# Computed density, effective hole mass and Poisson's ratio of crystals that contain fluorine

The density, effective hole mass and Poisson's ratio given here for 17 crystals that contain fluorine were obtained by calculation, using PBE as implemented in VASP 6.6.1.

```
crystal,density (g/cm³),hole mass (mₑ),Poisson's ratio
HfNF (P-1),8.5,1.7,0.3177
Hg2SnF6 (P-31m),6.6,0.8,0.3884
LiTlF4 (R-3m),6.2,4.5,0.3741
Cs2HgPbF6 (P4/mmm),5.9,0.5,0.3297
SrPbF4 (R-3m),5.9,5.4,0.3222
BaZnPF (P4/nmm),5.1,0.5,0.2652
Sr3PbF8 (Pm-3m),5.0,2.6,0.3075
NiF2 (P4_2/mnm),4.7,6.4,0.3350
KTiTlF6 (P3m1),4.5,2.0,0.3653
CoF2 (rutile),4.5,4.0,0.3564
Ca3PbF8 (Pm-3m),4.4,2.3,0.3134
Ba3SrCl4F4 (I4mm),4.3,1.8,0.3108
BaSrCl2F2 (Imma),4.1,1.5,0.3108
BaSr3Cl4F4 (I4mm),4.0,2.1,0.3020
Na4Br3F (Pm-3m),2.9,1.9,0.2538
Na2BrF (P4/mmm),2.8,1.6,0.2508
ScH2F (P4/mmm),1.8,0.7,0.2912
```

The Poisson's ratio and the density tend to go together in this table: a higher Poisson's ratio usually comes with a higher density. KTiTlF6 and HfNF go against this tendency. The Poisson's ratio of KTiTlF6 (0.3653) is higher than that of HfNF (0.3177), yet its density (4.5 g/cm³) is lower than the density of HfNF (8.5 g/cm³).

The densities here are likely slightly too low, since PBE usually gives volumes slightly larger than measured.